**A table of effective electron mass and band gap for crystals of space group R3m**

Using CP2K with PBE+D3(BJ), we calculated the effective electron mass and band gap of 10 crystals of space group R3m. The results are tabulated here. The mean atomic mass is not a calculated result but follows from the formula.

| crystal | electron mass (mₑ) | band gap (eV) | mean atomic mass (u) |
|---|---|---|---|
| LuAgPF | 1.1 | 0.6 | 83 |
| La4Te3S3 | 0.6 | 0.8 | 103 |
| LuAgNF | 0.4 | 0.6 | 79 |
| In2PI | 0.4 | 0.9 | 97 |
| Al4AsP3 | 0.3 | 1.3 | 34 |
| LiAlS2 | 0.3 | 1.7 | 25 |
| GaAlN2 | 0.2 | 2.7 | 31 |
| MgZn4O5 | 0.2 | 0.9 | 37 |
| MgZn2Cd2S5 | 0.2 | 1.4 | 54 |
| AlGa2In2P5 | 0.1 | 0.9 | 55 |

The data show a tendency for mean atomic mass to be lower where band gap is larger. Compared with LuAgNF, In2PI has a larger band gap (0.9 eV versus 0.6 eV) and yet a higher mean atomic mass (97 u versus 79 u). The 4 crystals that contain aluminium have a mean band gap of 1.7 eV, the others 0.9 eV.